Density of states near the Fermi level and defect formation energy of point defects in crystals that contain aluminium: calculated values

Calculations with PBE in Quantum ESPRESSO were made for 9 point defects in crystals that contain aluminium, and the density of states near the Fermi level and defect formation energy obtained from them are listed below.

| crystal | crystal structure | defect | DOS within 0.4 eV of the Fermi level (states/eV per atom) | defect formation energy (eV) |
|---|---|---|---|---|
| AlGa3AsN3 | P3m1 | N-on-As antisite, cell of 32 atoms | 0.10 | −1.353 |
| AlGaAsN | P3m1 | Li interstitial, cell of 33 atoms | 0.12 | 0.004 |
| ZrTiAl2Sb2 | F222 | Ti-on-Sb antisite, cell of 36 atoms | 0.57 | 0.562 |
| MnAlAu2 | Heusler | Au-on-Al antisite, cell of 32 atoms | 0.41 | 0.713 |
| AlMo3 | Pm-3n | Mo-on-Al antisite, cell of 32 atoms | 0.54 | 0.833 |
| Sr5Al9 | R-3m | Sr vacancy (18-fold site), cell of 27 atoms | 0.49 | 1.835 |
| Al2PtIr | P4/mmm | Ir-on-Al antisite, cell of 32 atoms | 0.28 | 1.896 |
| TiTaAl6 | P4/mmm | Al-on-Ta antisite, cell of 32 atoms | 0.32 | 1.904 |
| VAl3 | I4/mmm | Al-on-V antisite, cell of 36 atoms | 0.38 | 2.663 |

The highest density of states near the Fermi level in the table was that of the Ti-on-Sb antisite in ZrTiAl2Sb2, 0.57 states/eV per atom, and the lowest was that of the N-on-As antisite in AlGa3AsN3, 0.10 states/eV per atom. No clear relation between the defect formation energy and the density of states near the Fermi level appeared in this table.